**Band gap and volume per atom of selected crystals of space group R-3 that contain sulfur**

Calculated values of band gap and volume per atom are tabulated for 6 crystals of space group R-3 that contain sulfur. The method is LDA and the program VASP 6.6.1.

| crystal | band gap (eV) | volume per atom (Å³) |
|---|---|---|
| MgGeS3 | 0.8 | 18.44 |
| HgSnS3 | 0.5 | 21.83 |
| CdSnS3 | 0.4 | 21.35 |
| YMo6S8 | 0.0 | 17.11 |
| LuMo6S8 | 0.0 | 16.93 |
| Cr2S3 | 0.0 | 14.74 |

Of all the entries, HgSnS3 has the largest volume per atom, at 21.83 Å³. The smallest is that of Cr2S3, at 14.74 Å³. Where the band gap is larger, the volume per atom is mostly larger too. Compare MgGeS3 with HgSnS3: the band gap is 0.8 eV and 0.5 eV respectively, so MgGeS3 has the larger band gap, yet its volume per atom is smaller (18.44 Å³ against 21.83 Å³).